For this report, 11 sheets that contain tellurium were studied. Their band gap, ionisation energy and electron affinity, as calculated with revPBE in GPAW 26.7.0, are shown in the table. For the relaxation of the crystal structures, PBEsol was used, a different method from the one behind these values.

| crystal | band gap (eV) | ionisation energy (eV) | electron affinity (eV) |
|---|---|---|---|
| WGeTe3 | 0.15 | 4.223 | 4.1 |
| CrGeTe3 | 0.27 | 4.756 | 4.5 |
| BePTe3 | 0.46 | 4.934 | 4.5 |
| Sc2SnTe4 | 0.51 | 4.911 | 4.4 |
| SnSb2Te4 | 0.62 | 4.701 | 4.1 |
| BiAsTeSe2 | 0.76 | 5.221 | 4.5 |
| SnBi2Te4 | 0.78 | 4.951 | 4.2 |
| ScBiTeSe2 | 0.84 | 5.753 | 4.9 |
| BiSbTeSe2 | 0.96 | 5.284 | 4.3 |
| Ga3Te2Se | 1.68 | 5.027 | 3.4 |
| Ga3Te2S | 1.76 | 5.142 | 3.4 |

As a rough trend, the band gap is larger for crystals whose ionisation energy is higher. ScBiTeSe2 and Ga3Te2S go against this tendency. ScBiTeSe2 has the higher ionisation energy of the two (5.753 eV against 5.142 eV), but its band gap (0.84 eV) is smaller than that of Ga3Te2S (1.76 eV). A further exception is BePTe3. Its ionisation energy is higher than that of SnSb2Te4 (4.934 eV compared with 4.701 eV), yet its band gap (0.46 eV) is smaller than that of SnSb2Te4 (0.62 eV). The 4 crystals that contain selenium have a mean ionisation energy of 5.321 eV, while the others have a mean ionisation energy of 4.803 eV.